Calculated mean nearest-neighbour distance, density and net spin moment per atom of crystals of space group Pm

Here we look at 11 crystals of space group Pm. Their mean nearest-neighbour distance, density and net spin moment per atom, as listed below, are results of calculations with PBEsol, performed in the unnamed plane-wave code. The mean atomic mass is included for comparison. It is fixed by the formula and is not a computed result.

| crystal | mean atomic mass (u) | mean nearest-neighbour distance (Å) | density (g/cm³) | net moment per atom (μB) |
|---|---|---|---|---|
| Co3CuAg2Ir6 | 134 | 2.56 | 16.665 | 0.408 |
| Fe7Ni3Pt4 | 96 | 2.51 | 12.954 | 1.605 |
| CoRu | 80 | 2.52 | 11.166 | 0.425 |
| GdLu4Y3O12 | 66 | 2.19 | 8.192 | 0.350 |
| Al8FeRuOs2 | 63 | 2.54 | 7.647 | 0.053 |
| Co3NiCu4 | 61 | 2.44 | 9.362 | 0.651 |
| Ba2VSbO6 | 54 | 2.00 | 5.168 | 0.069 |
| BaSrVSbO6 | 49 | 1.99 | 4.985 | 0.074 |
| MgZnCdCuO4 | 41 | 1.98 | 5.420 | 0.123 |
| Zn3CoO4 | 40 | 1.96 | 5.673 | 0.000 |
| Mg2ZnCuO4 | 30 | 1.93 | 4.115 | 0.119 |

Among these crystals, the net spin moment per atom is largest for Fe7Ni3Pt4 and smallest for Zn3CoO4, with values of 1.605 μB and 0.000 μB respectively. In most cases, a crystal whose density is higher also has a net spin moment per atom that is larger. The tendency does not hold for every pair. Compare Zn3CoO4 and Mg2ZnCuO4: Zn3CoO4 has the higher density (5.673 g/cm³ against 4.115 g/cm³), while its net spin moment per atom is smaller (0.000 μB against 0.119 μB). If we separate the 6 crystals that contain oxygen from the rest, we find an average net spin moment per atom of 0.122 μB for this group and 0.628 μB for the remaining crystals. Whether all of these crystals can be made is a question that calculations of this kind do not answer. Some of them exist only on paper.